## Computed band gap and density of selected crystals of space group R-3m

The table below lists the band gap and density of 10 crystals of space group R-3m, calculated with PBEsol in SIESTA.

| crystal | band gap (eV) | density (g/cm³) |
|---|---|---|
| K4SnP2 | 0.000 | 2.25 |
| P | 0.000 | 3.38 |
| KLaO2 | 3.725 | 4.81 |
| Sr2TeSe | 1.894 | 4.84 |
| LiRhO2 | 1.323 | 6.28 |
| Zr3HfO8 | 3.309 | 7.39 |
| InCuSn | 0.000 | 7.67 |
| CdPb3Te2Se2 | 0.500 | 8.00 |
| CoNi3 | 0.000 | 9.37 |
| NbW4 | 0.000 | 17.11 |

The density does not follow the band gap in any clear way here. Among the 3 crystals that contain oxygen, the band gap averages 2.786 eV, while the others average 0.342 eV.